The following table contains the Young's modulus, heat capacity at 300 K and entropy at 298 K of 15 crystals that contain oxygen. These values were obtained by calculation with r2SCAN, run in VASP.

| crystal | structure | Young's modulus (GPa) | isobaric heat capacity at 300 K (J/(K·mol of atoms)) | entropy at 298 K (J/(K·mol of atoms)) |
|---|---|---|---|---|
| TiSi3O8 | Cmmm | 460.0 | 15.21 | 10 |
| TiSi3O8 | Pmmm | 449.7 | 15.27 | 10 |
| Si3SnO8 | Cmmm | 434.6 | 15.39 | 11 |
| Al2O3 | C2/m | 292.1 | 15.78 | 11 |
| Si3SnO8 | Pmmm | 419.1 | 15.67 | 11 |
| SiO2 | I-42d | 66.9 | 14.77 | 14 |
| NbAlO4 | P2/c | 252.2 | 17.45 | 14 |
| TiO2 | C2/m | 183.2 | 18.36 | 16 |
| ScNbO4 | P2/c | 183.9 | 18.71 | 17 |
| ScVO4 | Cmcm | 130.2 | 18.13 | 17 |
| Zr3HfO8 | I-42m | 186.5 | 19.34 | 19 |
| AlBiO3 | R3c | 196.4 | 19.06 | 20 |
| CdSO4 | Cmcm | 76.9 | 16.79 | 20 |
| SrCuO2 | P4/mmm | 181.5 | 22.08 | 24 |
| SrAuO2 | P4/mmm | 128.6 | 23.55 | 32 |

The highest Young's modulus in the table was that of TiSi3O8 (Cmmm) (460.0 GPa), and the lowest was that of SiO2 (66.9 GPa). A lower entropy at 298 K was usually found in the crystals whose Young's modulus was higher. This tendency did not hold for AlBiO3 and SiO2. Although AlBiO3 had the higher Young's modulus (196.4 GPa against 66.9 GPa), its entropy at 298 K of 20 J/(K·mol of atoms) was higher than the 14 J/(K·mol of atoms) of SiO2.